### Single layers: band gap and net spin moment per atom

The table lists the band gap and net spin moment per atom of 7 single layers, calculated with HSE06 in VASP. All structures used here had previously been relaxed with PBE.

```
crystal     band gap (eV)  net moment per atom (μB)
FeCl3               2.862                     1.250
LaGdBr6             5.468                     0.875
NiBr2               3.389                     0.667
CrMoGe2Te6          0.877                     0.600
CrMoGe2Se6          1.479                     0.600
VSbSe4              0.000                     0.244
ZrTiMoS6            0.000                     0.222
```

As a rule, the crystals with the larger net spin moment per atom are also those whose band gap is larger. FeCl3 and LaGdBr6 go against this tendency. The net spin moment per atom of FeCl3 is larger (1.250 μB against 0.875 μB), while its band gap is smaller: 2.862 eV against 5.468 eV. Of the crystals listed, 3 contain molybdenum. Their mean band gap is 0.785 eV, while that of the others is 2.930 eV.